### Computed values for crystals that contain lutetium: maximum zone-centre phonon frequency without LO shift, density and minimum optical phonon frequency

The maximum zone-centre phonon frequency without LO shift, density and minimum optical phonon frequency of 13 crystals that contain lutetium are shown below. They were computed with SevenNet at the SevenNet-0 level.

```
crystal	structure	max. phonon at Γ, no LO shift (cm⁻¹)	density (g/cm³)	min. optical phonon at Γ (cm⁻¹)
LuYO3	P3m1	509.6	7.777	110.4
Lu2YN3	Immm	480.8	9.562	107.2
LiLuRhSb	F-43m	341.8	9.465	101.0
LuCdSn	half-Heusler	143.5	8.352	93.9
LaLuO3	P3m1	515.5	8.145	88.9
LuPd3	Cu3Au type	149.8	12.014	85.0
LuAgO2	R-3m	633.9	8.265	72.0
Lu2Hf2O7	Fd-3m	802.0	9.702	-50.7
LuNbO4	Cmmm	743.9	6.993	-105.6
LaLu2SbO6	R32	618.6	8.005	-111.4
LuYAl2O6	Pmma	742.8	6.684	-125.5
LaLuMgO4	I4mm	758.7	7.436	-139.8
LuYMgO4	I4mm	828.1	6.952	-156.8
```

The maximum zone-centre phonon frequency without LO shift and the minimum optical phonon frequency tend to move in opposite directions. A higher maximum zone-centre phonon frequency without LO shift usually goes with a lower minimum optical phonon frequency. LuYO3 and LuCdSn are an exception. LuYO3 has the higher maximum zone-centre phonon frequency without LO shift (509.6 cm⁻¹ against 143.5 cm⁻¹). Yet its minimum optical phonon frequency is higher, at 110.4 cm⁻¹ against 93.9 cm⁻¹.

An additional exception involves Lu2Hf2O7 and LuYAl2O6. Lu2Hf2O7 has a higher maximum zone-centre phonon frequency without LO shift, with 802.0 cm⁻¹ against 742.8 cm⁻¹ for LuYAl2O6. Its minimum optical phonon frequency of -50.7 cm⁻¹ is nevertheless higher than the -125.5 cm⁻¹ of LuYAl2O6. Among these crystals, the minimum optical phonon frequency is highest for LuYO3 and lowest for LuYMgO4. The values are 110.4 cm⁻¹ and -156.8 cm⁻¹. In the table, a negative phonon frequency stands for an imaginary frequency. An imaginary frequency means that the structure is not stable in this form.